We calculated the energy above the bulk and net spin moment per atom of 11 sheets that contain iodine with PBE+D3(BJ), using VASP 6.6.1. The results are given in the table.

```
crystal	form	energy above the bulk (J/m²)	net moment per atom (μB)
CaNiPI	2 layers	0.4	0.108
Ce2TeI2	single layer	0.3	0.476
TiCrI6	3 layers	0.3	0.500
NiICl	2 layers	0.3	0.652
Ni3CuI8	single layer	0.3	0.485
MnPbI2Cl2	single layer	0.2	0.833
LaCeTeI2	2 layers	0.3	0.245
NdIO	single layer	0.3	1.000
CrI2	2 layers	0.3	1.333
Fe2AsI	4 layers	0.7	1.153
NiI2	2 layers	0.3	0.667
```

In this set, the energy above the bulk does not follow the net spin moment per atom in any clear way.